Calculated elastic constant C44, Young's modulus and bulk modulus of crystals that contain silicon

Below are 11 crystals that contain silicon with their elastic constant C44, Young's modulus and bulk modulus. We computed them with MACE-MPA-0, using MACE.

| crystal | structure | C44 (GPa) | Young's modulus (GPa) | bulk modulus (GPa) |
|---|---|---|---|---|
| FeCo2Si | Heusler | 151.72 | 223 | 232.76 |
| Zr2HfSiO8 | I-42m | 3.66 | 86 | 214.66 |
| SiGe5N8 | R-3m | 144.17 | 382 | 206.12 |
| Hf6AlSiC4 | P-6m2 | 124.33 | 302 | 187.42 |
| TiNiSi | P4/nmm | 70.96 | 191 | 160.88 |
| TiSiC2 | R3m | 57.40 | 158 | 158.36 |
| Nb6InSi | Pm-3 | 59.77 | 184 | 144.03 |
| CoCuSi4 | R-3m | 25.66 | 73 | 136.50 |
| TiSi | rock salt | 12.85 | 105 | 113.53 |
| Si2Ge3Sn | I-4m2 | 33.75 | 74 | 63.77 |
| SrSi2Sn2 | P-3m1 | 24.57 | 25 | 42.81 |

A higher Young's modulus tends to go with a higher elastic constant C44. Zr2HfSiO8 and CoCuSi4 break the trend. With 86 GPa, the Young's modulus of Zr2HfSiO8 is higher than the 73 GPa of CoCuSi4. The elastic constant C44 of Zr2HfSiO8 is lower, though: 3.66 GPa against 25.66 GPa. The highest Young's modulus is found for SiGe5N8 (382 GPa), the lowest Young's modulus for SrSi2Sn2 (25 GPa).